# Point defects in crystals that contain indium: calculated change in volume per atom, density of states near the Fermi level and distance to the site's neighbours

The change in volume per atom, density of states near the Fermi level and distance to the site's neighbours of 9 point defects in crystals that contain indium are listed below. They were computed with VASP, using PBEsol.

| crystal | crystal structure | defect | change in volume (%) | DOS within 0.4 eV of the Fermi level (states/eV per atom) | mean distance to neighbours (Å) |
|---|---|---|---|---|---|
| V2InC | P6_3/mmc | 25% Cl, +1.5% biaxial strain in the (0001) plane | 5.399 | 0.8 | 2.5130 |
| RbIn6Ag4 | P-6m2 | 8.33% Hg | 1.101 | 0.3 | 2.9963 |
| InSb | I-4m2 | 6.25% Hg, −1% biaxial strain in the (001) plane | 0.320 | 0.4 | 3.0201 |
| InAg3Au | R3m | 14.3% Hg, +1.5% biaxial strain in the (0001) plane | 0.132 | 0.3 | 2.9643 |
| In2SbP | R-3m | 14.3% Sn | 0.073 | 0.4 | 3.0774 |
| In2Fe2SeC | P4mm | Cl-doped, cell of 24 atoms | −0.254 | 0.6 | 2.2262 |
| GaInAsN | P3m1 | P-doped, cell of 32 atoms | −0.763 | 0.1 | 2.4269 |
| InBSb2 | P-4m2 | 12.5% Zn | −1.852 | 0.2 | 2.5914 |
| AlIn3PN3 | P3m1 | Ga-doped, cell of 32 atoms | −1.967 | 0.1 | 1.9978 |

Crystals with a larger change in volume per atom mostly have a higher density of states near the Fermi level as well. There are exceptions. RbIn6Ag4 with 8.33% Hg and Cl-doped In2Fe2SeC go against this tendency. The change in volume per atom of RbIn6Ag4 with 8.33% Hg is larger, 1.101 % against −0.254 %. Yet its density of states near the Fermi level is lower, 0.3 states/eV per atom against 0.6 states/eV per atom.